Band gap, effective hole mass and effective electron mass of crystals that contain gallium

Listed are 6 crystals that contain gallium with their band gap, effective hole mass and effective electron mass, as calculated with SCAN in GPAW 26.7.0. Before the calculations, each structure was relaxed with r2SCAN+D3(BJ). The mean atomic mass is not a calculated result but follows from the formula.

```json
[
  {"crystal": "GaTeCl (Pnnm)", "band gap (eV)": 2.487, "hole mass (mₑ)": 0.4, "electron mass (mₑ)": 0.471, "mean atomic mass (u)": 78},
  {"crystal": "Ga2TeS (R3m)", "band gap (eV)": 0.919, "hole mass (mₑ)": 0.4, "electron mass (mₑ)": 0.199, "mean atomic mass (u)": 75},
  {"crystal": "GaInS2 (R3m)", "band gap (eV)": 1.368, "hole mass (mₑ)": 0.4, "electron mass (mₑ)": 0.193, "mean atomic mass (u)": 62},
  {"crystal": "GaIn3TeSeS2 (P3m1)", "band gap (eV)": 0.888, "hole mass (mₑ)": 0.3, "electron mass (mₑ)": 0.146, "mean atomic mass (u)": 86},
  {"crystal": "GaIn3Se2S2 (P3m1)", "band gap (eV)": 1.022, "hole mass (mₑ)": 0.3, "electron mass (mₑ)": 0.144, "mean atomic mass (u)": 80},
  {"crystal": "GaIn3Te2S2 (P3m1)", "band gap (eV)": 0.761, "hole mass (mₑ)": 0.3, "electron mass (mₑ)": 0.136, "mean atomic mass (u)": 92}
]
```

The effective electron mass and the effective hole mass largely follow each other: a larger effective electron mass usually comes with a larger effective hole mass.